# Worked example: density, band gap and volume per atom of crystals that contain silicon

Using VASP at the SCAN0 level, we computed the density, band gap and volume per atom of 6 crystals that contain silicon. The table collects these results. The column with the mean atomic mass comes straight from the formula, not from the calculations.

\begin{tabular}{lrrrrr}
\hline
crystal & structure & density (g/cm³) & band gap (eV) & mean atomic mass (u) & volume per atom (Å³) \\
\hline
Be2SiGeP4 & I-4 & 3.0 & 2.38 & 30.3 & 16.761 \\
Be2SiGeAs2P2 & P1 & 3.9 & 2.17 & 41.3 & 17.796 \\
Be2SiGeAs4 & I-4 & 4.6 & 2.04 & 52.3 & 18.929 \\
Zn2SiSnAs4 & I-4 & 5.2 & 2.26 & 72.2 & 22.878 \\
SiSn & zinc blende & 4.6 & 1.83 & 73.4 & 26.584 \\
Zn2SiSnSb4 & I-4 & 5.5 & 1.52 & 95.6 & 28.777 \\
\hline
\end{tabular}

The density is highest for Zn2SiSnSb4, at 5.5 g/cm³, and lowest for Be2SiGeP4, at 3.0 g/cm³. In most cases, the crystal with the higher density also has the higher mean atomic mass. A counterexample is found in Zn2SiSnAs4 and SiSn: 5.2 g/cm³ against 4.6 g/cm³ in density, so Zn2SiSnAs4 has the higher density, but 72.2 u against 73.4 u in mean atomic mass, so its mean atomic mass is lower. The lower density of SiSn comes from how much space its atoms occupy. Its volume per atom is 26.584 Å³, compared with 22.878 Å³ for Zn2SiSnAs4, and this outweighs its heavier atoms. Because density is mean atomic mass over volume per atom, nothing more is needed to explain the result. Split the table into the 3 crystals that contain germanium and the rest. The mean density is 3.8 g/cm³ in the first group and 5.1 g/cm³ in the second.